**Table of films with (11-20) faces with mean nearest-neighbour distance, minimum direct gap, surface energy and electron affinity**

What follows is a table of 7 films with (11-20) faces. The mean nearest-neighbour distance, minimum direct gap, surface energy and electron affinity in it were calculated at the PBE level with GPAW 26.7.0.

```
crystal,crystal structure,film,mean nearest-neighbour distance (Å),minimum direct gap (eV),surface energy (J/m²),electron affinity (eV)
AlCuTe2(11-20),R-3m,8.0 Å,2.48,1.976,0.02,3.4
CsMgCl3(11-20),P6_3/mmc,14.9 Å,2.71,4.701,0.14,2.1
LiGaSe2(11-20),R3m,16.2 Å,2.40,0.691,0.18,4.8
GaInBiAs(11-20),R3m,4.5 Å,2.58,1.357,0.29,3.7
AlInAs2(11-20),R3m,8.4 Å,2.51,1.248,0.52,3.9
Si3Ge4C(11-20),P3m1,3.8 Å,2.18,0.573,0.62,4.3
InAlN2(11-20),P3m1,5.0 Å,1.92,0.662,1.48,4.4
```

If you sort by electron affinity, LiGaSe2(11-20) comes out on top with 4.8 eV and CsMgCl3(11-20) at the bottom with 2.1 eV. As a rough rule, crystals with a larger minimum direct gap here tend to have a smaller electron affinity, though not in every case. For LiGaSe2(11-20) and Si3Ge4C(11-20), the minimum direct gap is 0.691 eV and 0.573 eV, and the electron affinity is 4.8 eV and 4.3 eV. Here the crystal with the larger minimum direct gap has the larger electron affinity, against the tendency.